The table below lists the elastic constant C11, elastic constant C33, elastic constant C44 and Young's modulus of 9 crystals of four elements, all calculated with PET-OMat-S in UPET 0.3.1.

| crystal | C11 (GPa) | C33 (GPa) | C44 (GPa) | Young's modulus (GPa) |
|---|---|---|---|---|
| CdNiTeSe (R3m) | 58 | 82.25 | 7.79 | 22.78 |
| Ag2AuPdSn2 (P4/nmm) | 100 | 105.68 | 8.66 | 41.14 |
| Ac4CdHgGe2 (R-3m) | 67 | 70.56 | 12.24 | 37.41 |
| TiNbSiC (R3m) | 246 | 277.34 | 27.59 | 130.19 |
| Al2Ga3Sb2As3 (R3m) | 101 | 111.84 | 29.40 | 81.04 |
| Cd2Ni6HgPb3 (P-6m2) | 159 | 157.60 | 30.83 | 102.87 |
| Ba2TiNbO6 (P4/mmm) | 293 | 287.42 | 94.17 | 239.13 |
| Mn3ZnAl5Cu3 (P4mm) | 225 | 144.69 | 99.98 | 167.51 |
| CrWPN (P3m1) | 357 | 475.25 | 178.50 | 348.84 |

Of all entries, CrWPN has the highest elastic constant C44 at 178.50 GPa, and CdNiTeSe has the lowest elastic constant C44 at 7.79 GPa. Crystals with a higher Young's modulus tend to have a higher elastic constant C44 as well, though there are exceptions. Counterexample: Ag2AuPdSn2, Young's modulus 41.14 GPa, elastic constant C44 8.66 GPa, against Ac4CdHgGe2, Young's modulus 37.41 GPa, elastic constant C44 12.24 GPa. The Young's modulus is higher for Ag2AuPdSn2, the elastic constant C44 lower. A mean elastic constant C44 of 16.95 GPa applies to the 3 crystals that contain cadmium, against 73.05 GPa for all other entries.